Results for minimum direct gaps of crystals of space group R3c

The minimum direct gaps of 7 crystals of space group R3c have been calculated with RPBE, using VASP. The results are collected in the following table. The crystal structures had been relaxed with PBE before these calculations were made. It should be kept in mind that the mean atomic mass is given by the formula alone.

<table>
<tr><th>crystal</th><th>mean atomic mass (u)</th><th>minimum direct gap (eV)</th></tr>
<tr><td>GaInS3</td><td>56.14</td><td>0.4</td></tr>
<tr><td>ZnSiS3</td><td>37.93</td><td>0.5</td></tr>
<tr><td>AlGaS3</td><td>38.58</td><td>1.6</td></tr>
<tr><td>AlInO3</td><td>37.96</td><td>2.4</td></tr>
<tr><td>ScInO3</td><td>41.55</td><td>2.8</td></tr>
<tr><td>ScGaO3</td><td>32.54</td><td>3.8</td></tr>
<tr><td>ScAlO3</td><td>23.99</td><td>4.8</td></tr>
</table>

Where the minimum direct gap is larger, the mean atomic mass is mostly lower. This tendency is not followed by ScInO3 and ZnSiS3. Although ScInO3 has the larger minimum direct gap (2.8 eV, compared with 0.5 eV for ZnSiS3), its mean atomic mass of 41.55 u is higher than the 37.93 u of ZnSiS3. Averaged over the 3 crystals that contain sulfur, the minimum direct gap is 0.8 eV, while the remaining crystals average 3.4 eV. A steady fall of the minimum direct gap is found down the group in the series ScAlO3 4.8 eV, ScGaO3 3.8 eV, ScInO3 2.8 eV. The minimum direct gap ranges from 0.4 eV for GaInS3 to 4.8 eV for ScAlO3.